**Crystals of space group R-3m compared by bulk modulus and formation energy**

The table lists the bulk modulus and formation energy of 6 crystals of space group R-3m. All values were calculated with r2SCAN+rVV10 in VASP.

| crystal | bulk modulus (GPa) | formation energy (eV/atom) |
|---|---|---|
| SnPbI4 | 14.22 | -0.900 |
| SnPbBr4 | 16.58 | -1.118 |
| Bi2Te2Se | 30.57 | -0.341 |
| Sc2Te2Se | 32.64 | -1.555 |
| As2Te2Se | 36.04 | -0.049 |
| ScGaN2 | 228.49 | -1.259 |

Of all entries, ScGaN2 shows the highest bulk modulus (228.49 GPa). The lowest bulk modulus belongs to SnPbI4 (14.22 GPa). In this set, the bulk modulus does not follow the formation energy in any clear way.